Computed values for crystals of two elements: formation energy and elastic constant C44

Calculations with PBEsol in VASP give the formation energy and elastic constant C44 for each of the 13 crystals of two elements in the table.

| crystal | structure | formation energy (eV/atom) | C44 (GPa) |
|---|---|---|---|
| BeS | wurtzite | -1.094 | 54 |
| ScIr | CsCl type | -1.021 | 89 |
| NiO | P4_2/mmc | -0.927 | 43 |
| LiAu | CsCl type | -0.499 | 47 |
| CaIr2 | cubic Laves | -0.413 | 84 |
| ThNi2 | cubic Laves | -0.368 | 54 |
| CaIn3 | Cu3Au type | -0.360 | 28 |
| Al5W | P6_322 | -0.163 | 112 |
| Al3Cu | P-3m1 | -0.032 | 41 |
| Si3As4 | P-43m | -0.013 | 51 |
| PdRh3 | Cu3Au type | 0.097 | 162 |
| MnZn2 | P4/mmm | 0.252 | 68 |
| SiPb | NiAs type | 0.527 | 34 |

No crystal in the table has a formation energy above that of SiPb, which is 0.527 eV/atom, and none has one below that of BeS, which is -1.094 eV/atom. No clear connection between the formation energy and the elastic constant C44 can be read from this table.